Table of minimum direct gap and electron affinity for films with (11-20) faces

The 8 films with (11-20) faces below are listed with their minimum direct gap and electron affinity, computed by PBEsol+D3(BJ) in VASP. The atomic positions and cell shapes come from an earlier relaxation with r2SCAN.

```
crystal,crystal structure,film,minimum direct gap (eV),electron affinity (eV)
Zn2BeSe2S(11-20),P3m1,9.5 Å,2.31,3.46
ZnSe(11-20),wurtzite,6.1 Å,2.27,3.66
CaSb2O6(11-20),P-31m,10.6 Å,1.92,5.25
CaBe2As2(11-20),P-3m1,7.7 Å,1.82,2.78
Al2GaAs3(11-20),P3m1,8.0 Å,1.40,4.19
AlBN2(11-20),R3m,4.3 Å,1.04,3.78
Si2Ge2SnC(11-20),P3m1,3.8 Å,0.83,4.31
CaCd2P2(11-20),P-3m1,8.6 Å,0.70,3.65
```

Sorting by electron affinity does not bring the values of minimum direct gap into any recognizable order.